Calculated band gaps for crystals of space group P6_3/mmc

I calculated the band gaps of 11 crystals of space group P6_3/mmc with HSE06, using the unnamed plane-wave code, and the table lists the results. The structures used here had been relaxed beforehand with r2SCAN+rVV10, not with the method of the calculations themselves. I did not calculate the mean atomic mass: it follows from the formula alone.

<table>
<tr><th>crystal</th><th>band gap (eV)</th><th>mean atomic mass (u)</th></tr>
<tr><td>BN</td><td>5.5</td><td>12.4</td></tr>
<tr><td>WS2</td><td>1.6</td><td>82.7</td></tr>
<tr><td>WSe2</td><td>1.5</td><td>113.9</td></tr>
<tr><td>MoS2</td><td>1.5</td><td>53.4</td></tr>
<tr><td>MoSe2</td><td>1.4</td><td>84.6</td></tr>
<tr><td>WTe2</td><td>1.2</td><td>146.3</td></tr>
<tr><td>MoTe2</td><td>1.2</td><td>117.0</td></tr>
<tr><td>VSe2</td><td>0.6</td><td>69.6</td></tr>
<tr><td>VTe2</td><td>0.3</td><td>102.0</td></tr>
<tr><td>C</td><td>0.0</td><td>12.0</td></tr>
<tr><td>NiSe2</td><td>0.0</td><td>72.2</td></tr>
</table>

In the series MoS2 1.5 eV, MoSe2 1.4 eV, MoTe2 1.2 eV a single element is replaced by the next one down its group each time, and each replacement lowers the band gap. I find no clear connection between mean atomic mass and band gap among these crystals.